Computed outward shift of the neighbours, maximum shift of a host atom and defect formation energy for point defects in crystals that contain silicon

We calculated the outward shift of the neighbours, maximum shift of a host atom and defect formation energy of 9 point defects in crystals that contain silicon with PET-OMat-S, using UPET, and collect the results here.

| crystal | crystal structure | defect | mean outward shift of neighbours (Å) | max. shift of a host atom (Å) | defect formation energy (eV) |
|---|---|---|---|---|---|
| SiC5 | P3m1 | C vacancy (site 2 of 5), +0.75% biaxial strain in the (0001) plane, cell of 53 atoms | -0.43 | 1.604 | 0.26 |
| Si7Ge3 | Cm | Ge vacancy (site 2 of 3), cell of 29 atoms | -0.35 | 0.410 | 3.04 |
| SiGe5 | C222_1 | Ge vacancy (site 2 of 4), cell of 23 atoms | -0.21 | 0.329 | 2.67 |
| TiNiSi2 | P4/mmm | Si vacancy, cell of 31 atoms | -0.03 | 0.196 | 0.70 |
| Ge2SiN4 | Imma | N vacancy (next to 2 Ge and 2 Si), cell of 27 atoms | 0.06 | 0.163 | 2.17 |
| CoNi2Si6 | Immm | Ni vacancy, cell of 35 atoms | -0.12 | 0.150 | 2.48 |
| CoNiSi2 | P2_1 | Si vacancy (next to 4 Co, 3 Ni and 6 Si), cell of 31 atoms | -0.01 | 0.133 | 0.40 |
| SiGe3O8 | P2/m | Ge vacancy (site 2 of 2), cell of 47 atoms | 0.05 | 0.082 | 11.08 |
| SiGe | Pm | Si-on-Ge antisite (site 3 of 4), cell of 32 atoms | -0.04 | 0.043 | -0.06 |

- The outward shift of the neighbours spans from -0.43 Å for the C vacancy in SiC5 to 0.06 Å for the N vacancy in Ge2SiN4.
- The maximum shift of a host atom and the outward shift of the neighbours tend to move in opposite directions, so a larger maximum shift of a host atom usually comes with a smaller outward shift of the neighbours.
- The trend does not hold for the N vacancy in Ge2SiN4 and the Si-on-Ge antisite in SiGe. With 0.163 Å against 0.043 Å, the N vacancy in Ge2SiN4 has the larger maximum shift of a host atom, and still its outward shift of the neighbours, at 0.06 Å, is larger than that of the Si-on-Ge antisite in SiGe, at -0.04 Å.